For 17 crystals with the rock-salt structure, we calculated the lattice parameter a and density with r2SCAN+SOC, using the unnamed plane-wave code. The results are collected in the table below. The mean atomic mass listed alongside is simply derived from each formula.

| crystal | a (Å) | density (g/cm³) | mean atomic mass (u) |
|---|---|---|---|
| PbTe | 6.53 | 8.0 | 167 |
| SnTe | 6.37 | 6.3 | 123 |
| InTe | 6.23 | 6.6 | 121 |
| PbS | 5.96 | 7.5 | 120 |
| SnSe | 6.01 | 6.0 | 99 |
| WC | 4.36 | 15.6 | 98 |
| GaSb | 5.74 | 6.7 | 96 |
| InAs | 5.68 | 6.9 | 95 |
| ScSb | 5.88 | 5.4 | 83 |
| InN | 4.65 | 8.5 | 64 |
| ScAs | 5.47 | 4.9 | 60 |
| NbN | 4.41 | 8.3 | 53 |
| GaN | 4.22 | 7.4 | 42 |
| ScS | 5.21 | 3.6 | 39 |
| VN | 4.10 | 6.3 | 32 |
| TiN | 4.23 | 5.4 | 31 |
| ScN | 4.50 | 4.3 | 29 |

Broadly, where the lattice parameter a is larger, the mean atomic mass is higher too. Compare ScAs and WC. ScAs has the larger lattice parameter a, 5.47 Å against 4.36 Å, yet the mean atomic mass of ScAs, at 60 u, is lower than the 98 u of WC. The mean lattice parameter a is 4.35 Å among the 6 entries that contain nitrogen and 5.77 Å among those that do not. The lattice parameter a is largest for PbTe (6.53 Å) and smallest for VN (4.10 Å).